**Crystals of space group R3m and their calculated formation energy, density and mean nearest-neighbour distance**

For 16 crystals of space group R3m, the formation energy, density and mean nearest-neighbour distance given in the table were obtained from PBEsol calculations performed with the unnamed plane-wave code. Unlike the other columns, the mean atomic mass was obtained from the formula rather than from the calculations.

```
crystal       formation energy (eV/atom)  density (g/cm³)  mean nearest-neighbour distance (Å)  mean atomic mass (u)
TaPC2                               0.34            8.496                                1.859                  59.0
CoCuAgSn                            0.16            9.730                                2.578                  87.3
Be2Pb2AsP3                          0.10            5.849                                2.329                  75.0
Ga2In3As5                          −0.21            5.487                                2.524                  85.9
Pb2TeSe                            −0.23            6.474                                2.933                 155.2
Ga3In2As5                          −0.24            5.434                                2.495                  81.3
Ga2In2As3P                         −0.24            5.247                                2.487                  78.1
Al5In2Sb2As5                       −0.25            4.500                                2.531                  70.2
Sn4Se7S                            −0.35            5.636                                2.671                  88.3
Al2In3N5                           −0.46            5.792                                2.005                  46.8
TiTaVC2                            −0.66            8.893                                2.096                  60.8
TiTaCN                             −1.22           10.362                                2.149                  63.7
Mg5Se2S3                           −1.33            2.604                                2.471                  37.6
Y2ScAlN4                           −1.62            5.286                                2.268                  38.2
MgZn3O4                            −1.76            5.005                                1.968                  35.6
Ba3TaNbO8                          −2.99            6.106                                2.023                  62.6
```

A larger mean nearest-neighbour distance is mostly found in crystals whose mean atomic mass is also higher. This trend does not hold for every pair, however. Of Ba3TaNbO8 and Mg5Se2S3, Ba3TaNbO8 has the higher mean atomic mass (62.6 u against 37.6 u), yet its mean nearest-neighbour distance (2.023 Å) is smaller than that of Mg5Se2S3 (2.471 Å).